Table of transverse speed of sound, Young's modulus, band gap and Poisson's ratio for crystals that contain scandium

The transverse speed of sound, Young's modulus, band gap and Poisson's ratio in this table were calculated for 13 crystals that contain scandium with r2SCAN. The calculations were run in the unnamed plane-wave code.

```
crystal,structure,transverse speed of sound (km/s),Young's modulus (GPa),band gap (eV),Poisson's ratio
YSc3O6,Pmn2_1,3.440,150.1,3.08,0.321
Sc3Ga2InN6,Cm,4.389,292.4,1.71,0.268
Sc2AlGaN4,Cm,5.336,347.5,1.41,0.235
Sc2AlN3,Immm,6.217,394.1,0.88,0.208
Sc5InN6,P-3m1,5.405,358.8,0.73,0.214
Sc3AlN4,C2/m,6.136,386.6,0.70,0.208
Sc2InN3,P4/mmm,4.882,336.7,0.67,0.223
NaScZn4As4,P2/m,2.775,102.7,0.20,0.245
ThSc3,Cu3Au type,2.376,80.7,0.00,0.247
LiSc2Rh,Heusler,2.416,75.2,0.00,0.361
La3ScN,Pm-3m,2.353,79.8,0.00,0.269
Sc3Tl,Cu3Au type,2.110,71.3,0.00,0.314
ScIrSi3,I4mm,2.631,123.4,0.00,0.352
```

The transverse speed of sound and the band gap tend to rise together: a higher transverse speed of sound usually comes with a larger band gap. For Sc3AlN4 (transverse speed of sound 6.136 km/s, band gap 0.70 eV) and YSc3O6 (transverse speed of sound 3.440 km/s, band gap 3.08 eV), the tendency fails: the higher transverse speed of sound belongs to Sc3AlN4, yet its band gap is smaller.